Young's modulus, bulk modulus and effective hole mass of crystals that contain sulfur

Here are 9 crystals that contain sulfur, each with its Young's modulus, bulk modulus and effective hole mass as calculated with PBEsol in Quantum ESPRESSO.

| crystal | Young's modulus (GPa) | bulk modulus (GPa) | hole mass (mₑ) |
|---|---|---|---|
| RbLiS (P4/nmm) | 41.69 | 27.06 | 1.05 |
| Ba4Se3S (Pm-3m) | 59.50 | 41.78 | 0.46 |
| Mg2ZnHgTe3S (Pmm2) | 40.97 | 43.37 | 0.51 |
| Sr3SeS2 (P-3m1) | 80.65 | 50.50 | 0.51 |
| Cd6SeS5 (P3m1) | 46.57 | 59.38 | 0.34 |
| CdS (wurtzite) | 47.17 | 61.26 | 0.31 |
| Ca2MgS3 (Immm) | 105.62 | 65.68 | 0.49 |
| MgSiS3 (R-3) | 114.50 | 84.89 | 0.66 |
| AlAuS2 (R-3m) | 81.77 | 86.23 | 0.60 |

The range of effective hole mass runs from 0.31 mₑ for CdS up to 1.05 mₑ for RbLiS. In this set, the Young's modulus and the effective hole mass seem to vary independently of each other. Compare RbLiS and Mg2ZnHgTe3S. Their Young's modulus is nearly equal, 41.69 GPa and 40.97 GPa, while their effective hole mass clearly differs, 1.05 mₑ and 0.51 mₑ.